# Electron affinity and band gap of films with (11-20) faces that contain nitrogen

The table lists electron affinity and band gap for 14 films with (11-20) faces that contain nitrogen, all calculated at the PBE level with VASP. Geometries come from an earlier relaxation with PBEsol.

| crystal | crystal structure | film | electron affinity (eV) | band gap (eV) |
|---|---|---|---|---|
| BN(11-20) | wurtzite | 5.1 Å | 2.63 | 3.92 |
| Al2B3AsN6(11-20) | – | 8 Å, As at the surface | 3.23 | 2.62 |
| Al2B3SbN6(11-20) | – | 8 Å, Sb at the surface | 2.56 | 2.56 |
| AlBN2(11-20) | – | 8 Å, Al at the surface | 2.56 | 2.43 |
| Al2Ga3P4N(11-20) | R3m | 3.7 Å | 3.57 | 2.31 |
| ScAlN2(11-20) | P3m1 | 10.0 Å | 2.06 | 2.19 |
| GaAlN2(11-20) | – | 8 Å, Ga at the surface | 3.53 | 2.16 |
| Ca2IN(11-20) | R-3m | 3.8 Å | 1.96 | 1.37 |
| B2PN(11-20) | P3m1 | 7.2 Å | 3.90 | 0.98 |
| In2SbN(11-20) | R3m | 3.9 Å | 3.94 | 0.97 |
| InAlN2(11-20) | R3m | 9.9 Å | 4.24 | 0.94 |
| In2PN(11-20) | R3m | 7.6 Å | 4.50 | 0.62 |
| MgGeN2(11-20) | P3m1 | 16.0 Å | 3.98 | 0.60 |
| InN(11-20) | wurtzite | 10.6 Å | 4.93 | 0.37 |

Sorting by band gap puts the crystals roughly, but not strictly, in order of falling electron affinity. Not every pair fits. Al2B3AsN6(11-20) has 2.62 eV for the band gap and Ca2IN(11-20) has 1.37 eV, but the electron affinity of Al2B3AsN6(11-20) (3.23 eV) is larger than that of Ca2IN(11-20) (1.96 eV). Between InN(11-20) (0.37 eV) and BN(11-20) (3.92 eV) lies the whole spread of band gap in this table.